The table below lists the minimum optical phonon frequency and minimum direct gap of 10 crystals of two elements, calculated with vdW-DF-cx in SIESTA.

| crystal | structure | min. optical phonon at Γ (cm⁻¹) | minimum direct gap (eV) |
|---|---|---|---|
| MgF2 | fluorite | 290.76 | 6.886 |
| ZrO2 | fluorite | 264.39 | 3.710 |
| Si3N4 | P6_3/m | 168.99 | 4.310 |
| ZrO2 | P4_2/nmc | 115.00 | 4.011 |
| TiO2 | fluorite | 114.66 | 1.846 |
| Na3Sb | P6_3/mmc | 49.29 | 0.439 |
| InSe | C2/m | 48.01 | 1.034 |
| InS | C2/m | 39.64 | 1.131 |
| MoS2 | P6_3/mmc | 34.72 | 1.708 |
| InTe | P6_3/mmc | 20.80 | 0.289 |

Sorting the table by minimum direct gap shows the minimum optical phonon frequency mostly increasing along with it. The trend has exceptions. MoS2 has a larger minimum direct gap than Na3Sb (1.708 eV against 0.439 eV), yet its minimum optical phonon frequency, 34.72 cm⁻¹, is lower than that of Na3Sb, 49.29 cm⁻¹.

The highest minimum optical phonon frequency in the table, 290.76 cm⁻¹, is found for MgF2. At the other end, InTe has the lowest minimum optical phonon frequency, 20.80 cm⁻¹. If we split the table into crystals that contain indium and those that do not, the 3 in the first group have a mean minimum optical phonon frequency of 36.15 cm⁻¹ and the rest a mean of 148.26 cm⁻¹.